Calculated values of volumes per atom for 12 crystals that contain zinc follow. Method: PET-OMAD-S, program: UPET. Mean atomic mass needs no calculation. The formula fixes it.

| crystal | structure | mean atomic mass (u) | volume per atom (Å³) |
|---|---|---|---|
| ZnGeO3 | R3c | 37 | 9.546 |
| ZnGaN2 | P-4m2 | 41 | 11.541 |
| Zn3AlAs2P | P-6m2 | 58 | 19.328 |
| ZnAl4CdSe8 | C2 | 66 | 24.406 |
| ZnSe | rock salt | 72 | 18.307 |
| Zn6Te3SeS2 | P-4m2 | 77 | 23.949 |
| Zr2Zn | I4/mmm | 83 | 19.673 |
| NaLaZn2Ag2 | Cm | 85 | 21.427 |
| ZnCdAsI | R3m | 95 | 30.397 |
| ZnCd3Te4 | Cm | 114 | 32.617 |
| ZnCd4Te5 | Imm2 | 115 | 32.906 |
| Zn2Hg4Te3S3 | Pm | 118 | 27.344 |

A larger volume per atom tends to go with a higher mean atomic mass in this set. The trend breaks for ZnAl4CdSe8 and Zr2Zn. Although the volume per atom of ZnAl4CdSe8 is larger, at 24.406 Å³ against 19.673 Å³, its mean atomic mass of 66 u is lower than the 83 u of Zr2Zn. Likewise, ZnCd3Te4 has a larger volume per atom than Zn2Hg4Te3S3, with 32.617 Å³ against 27.344 Å³, but a lower mean atomic mass, with 114 u against 118 u. The volume per atom is largest for ZnCd4Te5 at 32.906 Å³ and smallest for ZnGeO3 at 9.546 Å³. 4 entries contain cadmium. Their volume per atom averages 30.081 Å³, compared with 18.889 Å³ for the others.